Listed below are the gap between filled and empty levels and outward shift of the neighbours of 10 point defects in crystals that contain selenium. All values were calculated at the PBE+D3(BJ) level, with VASP 6.6.1 used throughout.

```
crystal     crystal structure                                                                   defect  gap between filled and empty levels (eV)  mean outward shift of neighbours (Å)
HfSnSe4                 P-3m1                                      Hf-on-Sn antisite, cell of 24 atoms                                     0.000                                 -0.03
Sb4Te5Se                 C2/m                     Sb vacancy (next to 1 Se and 5 Te), cell of 29 atoms                                     0.000                                 -0.05
W2SeS3                   P3m1                                W vacancy (site 2 of 4), cell of 35 atoms                                     0.000                                 -0.03
BiSb3Te5Se                 Cm                        Te-on-Sb antisite (site 2 of 3), cell of 30 atoms                                     0.000                                  0.03
BiSe                    P-3m1                               Bi vacancy (site 2 of 3), cell of 35 atoms                                     0.000                                  0.07
GaInSe2                 P-6m2                              Se vacancy (next to 3 Ga), cell of 31 atoms                                     0.280                                 -0.11
HfSe2               CdI2 type  Hf vacancy, −0.75% biaxial strain in the (0001) plane, cell of 26 atoms                                     0.432                                  0.01
Ga2In2Se3S               P3m1               Ga-on-In antisite (next to 1 Ga and 3 S), cell of 32 atoms                                     0.588                                 -0.15
Ga4Se3S                  P3m1                         S-on-Se antisite (site 2 of 3), cell of 32 atoms                                     0.932                                 -0.04
HfSeS                    P3m1                                             Hf vacancy, cell of 26 atoms                                     1.056                                  0.19
```

No clear relation between the gap between filled and empty levels and the outward shift of the neighbours is apparent in this table.